Crystals that contain nickel: calculated c-axis Drude plasma energy and mean nearest-neighbour distance

For 7 crystals that contain nickel, the c-axis Drude plasma energy and mean nearest-neighbour distance given in the table were obtained from PBEsol calculations performed with VASP 6.6.1.

| crystal | structure | c-axis Drude plasma energy (eV) | mean nearest-neighbour distance (Å) |
|---|---|---|---|
| In2Ni3Sb | P6/mmm | 6.6 | 2.600 |
| Al2Ni | P-3m1 | 6.4 | 2.453 |
| NiRu2 | P-3m1 | 6.2 | 2.590 |
| NiCu | P-3m1 | 4.8 | 2.458 |
| NbNiGe | P6_3mc | 3.8 | 2.459 |
| Hf2Ni | I4/mcm | 2.4 | 2.653 |
| CoNiCuMo | I-4m2 | 2.0 | 2.505 |

The mean nearest-neighbour distance is largest for Hf2Ni (2.653 Å) and smallest for Al2Ni (2.453 Å). The data do not reveal a clear dependence of the c-axis Drude plasma energy on the mean nearest-neighbour distance. Al2Ni and NbNiGe are almost equal in mean nearest-neighbour distance, at 2.453 Å and 2.459 Å, but their c-axis Drude plasma energies of 6.4 eV and 3.8 eV are clearly distinct.